**Table of work function and density of states near the Fermi level for films with (100) faces**

The table lists the work function and density of states near the Fermi level of 7 films with (100) faces, calculated with optB86b-vdW in VASP. The crystal structures were relaxed beforehand with PBE.

```
crystal        crystal structure                    film  work function (eV)  DOS within 0.2 eV of the Fermi level (states/eV per atom)
V2SO3(100)                     –   9 Å, S at the surface               5.999                                                      0.401
V2SeO3(100)                    –  9 Å, Se at the surface               5.335                                                      0.464
WGe2(100)                 I4/mmm                   8.4 Å               4.854                                                      0.536
LaPd2As2(100)             I4/mmm                   8.7 Å               4.122                                                      0.546
V3B2(100)                 P4/mbm                  11.5 Å               4.310                                                      0.638
TiMo(100)                   Cmmm                  11.1 Å               3.893                                                      1.380
CsO2(100)                 I4/mmm                   4.5 Å               3.677                                                      2.104
```

Where the work function is larger, the density of states near the Fermi level is usually lower. Take V3B2(100) and LaPd2As2(100). The work function of V3B2(100) is larger, 4.310 eV against 4.122 eV, but its density of states near the Fermi level, 0.638 states/eV per atom, is higher than that of LaPd2As2(100), 0.546 states/eV per atom.